Minimum direct gaps of crystals of space group P4/mmm that contain oxygen

Table lists 10 crystals of space group P4/mmm that contain oxygen with minimum direct gaps, calculated with PBE in GPAW. Geometry from a prior relaxation with PBEsol. Mean atomic mass: taken from the formula, not computed.

\begin{tabular}{lrr}
\hline
crystal & mean atomic mass (u) & minimum direct gap (eV) \\
\hline
Sr3HfSn2O9 & 54.85 & 2.42 \\
ZrSn3O6 & 54.33 & 1.79 \\
Ti2GePbO6 & 47.16 & 1.87 \\
K2TaNbO6 & 44.80 & 2.01 \\
Sr3MgO4 & 43.90 & 3.09 \\
MgCdO2 & 42.18 & 2.15 \\
ZrTiGe2O6 & 38.03 & 1.49 \\
Ca3CdO4 & 37.08 & 2.26 \\
BaCaTi2O6 & 36.91 & 2.15 \\
Ca2ZrTiO6 & 31.52 & 1.98 \\
\hline
\end{tabular}

The largest minimum direct gap belongs to Sr3MgO4 (3.09 eV) and the smallest to ZrTiGe2O6 (1.49 eV). Checked mean atomic mass against minimum direct gap: no clear connection in these data. Averaged over the 3 crystals that contain zirconium, the minimum direct gap is 1.75 eV. Over the rest it is 2.28 eV.